### Calculated volume per atom, formation energy and density of crystals of four elements

With SevenNet-0 in SevenNet, the volume per atom, formation energy and density were calculated for 11 crystals of four elements. The table collects the results. Mean atomic masses are derived from the formulas and do not come from the calculations.

```
crystal,structure,volume per atom (Å³),formation energy (eV/atom),density (g/cm³),mean atomic mass (u)
ZrHfTi2O8,Cm,13.32,-3.2485,5.1,41.1
ZrHfTi2O8,Imm2,11.87,-3.2344,5.8,41.1
BaSrTa2O6,Amm2,14.04,-2.7115,8.1,68.3
ZrHfGe2O6,P4mm,14.20,-2.3230,6.0,51.1
ScNbPb2O6,P4/mmm,13.94,-2.2466,7.7,64.8
TiCr3Cu2S8,R-3m,17.39,-0.8032,4.0,42.0
Hf2TiNbSi4,Pm,16.30,-0.7827,7.8,76.3
Ag6SbAsO8,P23,15.58,-0.6289,6.5,60.7
Ga4InSb2As3,Cm,27.26,-0.2316,5.3,86.2
Hf2Ta3CrSb2,Pm,18.98,-0.0480,13.1,149.4
Co4PdPt2Ir,P2/m,13.44,0.0131,14.3,115.6
```

The highest formation energy in the table belongs to Co4PdPt2Ir, at 0.0131 eV/atom, and the lowest to ZrHfTi2O8 (Cm), at −3.2485 eV/atom. On the whole, mean atomic mass follows formation energy: where the formation energy is higher, the mean atomic mass tends to be higher. One exception is TiCr3Cu2S8: its formation energy is higher than that of BaSrTa2O6 (−0.8032 eV/atom against −2.7115 eV/atom), yet its mean atomic mass is lower, at 42.0 u against 68.3 u.